# Calculated volume per atom and transverse speed of sound for crystals that contain arsenic

The table below lists volume per atom and transverse speed of sound for 8 crystals that contain arsenic, calculated with GFN1-xTB in tblite 0.8.0. The mean atomic mass column comes from the formulas, not from the calculations.

```
crystal	structure	volume per atom (Å³)	mean atomic mass (u)	transverse speed of sound (km/s)
GaInAs2	P-4m2	25.19	83.60	1.853
Al2GaAs3	Cm	22.44	58.08	2.577
Al3Ga2InAs3P3	P1	22.65	54.41	2.594
AlGa3InAs3P2	Cm	23.22	63.77	2.598
Al8As7P	P3m1	21.60	48.21	2.800
Al2AsP	C2	21.46	39.96	3.276
Al3AsP2	Cm	21.42	36.30	3.506
B3AsP2	Cmc2_1	12.34	28.22	5.962
```

B3AsP2 has the highest transverse speed of sound here, at 5.962 km/s, and GaInAs2 the lowest, at 1.853 km/s. Broadly, a higher mean atomic mass comes with a lower transverse speed of sound in this table, although the pattern is not strict. AlGa3InAs3P2 and Al2GaAs3 go against this tendency. AlGa3InAs3P2 has the higher mean atomic mass (63.77 u against 58.08 u), yet its transverse speed of sound is higher (2.598 km/s against 2.577 km/s). Among the 4 crystals that contain gallium, the mean transverse speed of sound is 2.405 km/s, compared with 3.886 km/s for the remaining ones.